The table below lists degree of spin polarisation near the Fermi level and formation energy for 9 crystals of space group R-3m, all calculated at the PBEsol level with the unnamed plane-wave code.

| crystal | degree of spin polarisation (%) | formation energy (eV/atom) |
|---|---|---|
| Co3Ru4 | 2.6 | 0.196 |
| Fe4C3O | 43.2 | 0.070 |
| Mn2GaCo4Ge | 88.7 | -0.265 |
| Mn2GaCo4Pb | 67.7 | 0.029 |
| CrWN2 | 32.5 | -0.282 |
| Mn2GaCo4Sn | 76.0 | -0.163 |
| MnW | 9.5 | 0.377 |
| CoNi6Pt | 62.2 | 0.093 |
| Mn2GaCo4Si | 95.0 | -0.371 |

Crystals with a higher formation energy mostly have a lower degree of spin polarisation near the Fermi level, though not in every case. The trend does not hold for Mn2GaCo4Pb and CrWN2. Although Mn2GaCo4Pb has the higher formation energy (0.029 eV/atom against -0.282 eV/atom), its degree of spin polarisation near the Fermi level is higher: 67.7 % against 32.5 %.